The table below lists the mean nearest-neighbour distance and density of 11 crystals of space group Pm, calculated with rev-vdW-DF2 in VASP 6.6.1. Unlike the other columns, the mean atomic mass is derived from the formula alone and was not calculated.

<table>
<tr><th>crystal</th><th>mean nearest-neighbour distance (Å)</th><th>mean atomic mass (u)</th><th>density (g/cm³)</th></tr>
<tr><td>Cr2ReMoO12</td><td>1.74</td><td>36</td><td>5.03</td></tr>
<tr><td>WMo3TeSe3S4</td><td>2.47</td><td>80</td><td>6.72</td></tr>
<tr><td>CuGeSeS</td><td>2.39</td><td>62</td><td>5.31</td></tr>
<tr><td>Ge2Sn2Se3S</td><td>2.61</td><td>81</td><td>5.43</td></tr>
<tr><td>Ge3SnSe3S</td><td>2.56</td><td>76</td><td>5.27</td></tr>
<tr><td>Mg2ZnSn3O6</td><td>2.05</td><td>47</td><td>4.87</td></tr>
<tr><td>Sn4TeSe3</td><td>2.81</td><td>105</td><td>6.09</td></tr>
<tr><td>Nb3Ni3Si2GeSn</td><td>2.40</td><td>70</td><td>7.40</td></tr>
<tr><td>MgPbSeS</td><td>2.75</td><td>86</td><td>5.74</td></tr>
<tr><td>W2Te3S</td><td>2.62</td><td>130</td><td>8.75</td></tr>
<tr><td>Mo4Se7S</td><td>2.51</td><td>81</td><td>6.64</td></tr>
</table>

Crystals with a larger mean nearest-neighbour distance tend to have a higher mean atomic mass as well, although the relation is not strict. One departure from the trend concerns Ge3SnSe3S and WMo3TeSe3S4. With a mean nearest-neighbour distance of 2.56 Å, Ge3SnSe3S lies above WMo3TeSe3S4 at 2.47 Å, but its mean atomic mass, 76 u, is lower than that of WMo3TeSe3S4, 80 u. Ge2Sn2Se3S and W2Te3S have nearly the same mean nearest-neighbour distance (2.61 Å and 2.62 Å), yet their mean atomic masses differ clearly, at 81 u and 130 u.